Transverse speed of sound, volume per atom and maximum zone-centre phonon frequency without LO shift of crystals that contain nitrogen

This table covers 10 crystals that contain nitrogen. For each, it gives the transverse speed of sound, volume per atom and maximum zone-centre phonon frequency without LO shift, calculated with SevenNet-l3i5+D3(BJ) in SevenNet.

```
crystal            transverse speed of sound (km/s)  volume per atom (Å³)  max. phonon at Γ, no LO shift (cm⁻¹)
Li2C2SN2O (Pm)                                  2.4                 14.74                                  2235
AlGaIn6N8 (Pm)                                  3.0                 14.54                                   695
AlCuNCl (P3m1)                                  3.3                 13.67                                   686
HfSi4GeN8 (Pm)                                  3.2                 11.79                                  1029
Si4GeSnN8 (Pm)                                  4.2                 11.71                                  1020
Sc4InN5 (C2/m)                                  4.9                 11.52                                   623
Sc4AlN5 (R-3m)                                  5.4                 10.61                                   764
ZnSiN2 (R3m)                                    4.2                 10.47                                  1046
ScBe2N2Cl (P-6m2)                               4.8                 10.12                                   781
Al2GaB3N6 (Cm)                                  4.7                  8.79                                  1294
```

Sc4AlN5 has the highest transverse speed of sound, 5.4 km/s. Li2C2SN2O has the lowest transverse speed of sound, 2.4 km/s. Transverse speed of sound and volume per atom mostly run in opposite directions. A higher transverse speed of sound usually comes with a smaller volume per atom. An exception is Sc4AlN5. Its transverse speed of sound of 5.4 km/s is higher than the 4.7 km/s of Al2GaB3N6. Its volume per atom of 10.61 Å³ is larger than the 8.79 Å³ of Al2GaB3N6. Sc4InN5 and ZnSiN2 form another counterexample. The transverse speed of sound of Sc4InN5 is higher (4.9 km/s against 4.2 km/s), while its volume per atom is larger (11.52 Å³ against 10.47 Å³). For the 3 crystals that contain scandium, the transverse speed of sound averages 5.0 km/s. The remaining crystals average 3.6 km/s.